This table covers 10 single layers that contain sulfur. For each crystal it gives in-plane Young's modulus and minimum direct gap. The values come from PBEsol calculations run in GPAW 26.7.0.

| crystal | in-plane Young's modulus (N/m) | minimum direct gap (eV) |
|---|---|---|
| SnS | 34 | 1.29 |
| ScSnSbS4 | 94 | 1.00 |
| HgGeS2 | 9 | 0.39 |
| ZrS3 | 89 | 1.06 |
| Cd2SeS | 65 | 1.77 |
| CaAl2S4 | 95 | 1.66 |
| TiS3 | 92 | 0.23 |
| HfS3 | 97 | 1.03 |
| Ga3In3Te3Se2S | 52 | 0.28 |
| SnPbSeS | 52 | 0.84 |

In this table, the in-plane Young's modulus and the minimum direct gap show no clear relation. The highest in-plane Young's modulus in the table is that of HfS3, 97 N/m. The lowest is that of HgGeS2, 9 N/m.